## Calculated band gaps for crystals of space group I-4m2 that contain oxygen

Below are calculated band gaps for 16 crystals of space group I-4m2 that contain oxygen. Method: HSEsol, program: VASP. Before these calculations, the structures had been relaxed with PBE. Mean atomic mass comes from the formula alone, not from the calculations.

| crystal | mean atomic mass (u) | band gap (eV) |
|---|---|---|
| HfTiO4 | 48.39 | 3.7 |
| ZrGeO4 | 37.98 | 4.4 |
| Sc2AsPO8 | 26.98 | 6.0 |
| Zr2TiSnO8 | 39.75 | 4.9 |
| ZrTiO4 | 33.85 | 3.6 |
| HfTiGe2O8 | 41.63 | 4.3 |
| HfSi2SnO8 | 40.11 | 4.2 |
| HfTiSiGeO8 | 37.92 | 4.2 |
| HfGeO4 | 52.52 | 4.5 |
| Li2TiPbO4 | 41.62 | 1.1 |
| CO2 | 14.67 | 9.8 |
| HfTiSi2O8 | 34.21 | 4.1 |
| GeO2 | 34.88 | 5.5 |
| Zr2SiSnO8 | 38.10 | 5.1 |
| ZrTiSiSnO8 | 34.49 | 4.0 |
| Ti2SiSnO8 | 30.88 | 3.7 |

The largest band gap belongs to CO2 (9.8 eV), the smallest to Li2TiPbO4 (1.1 eV). I don't see any clear relation between band gap and mean atomic mass in this table. Mean band gap: 3.7 eV for the 9 crystals that contain titanium, 5.6 eV for all others.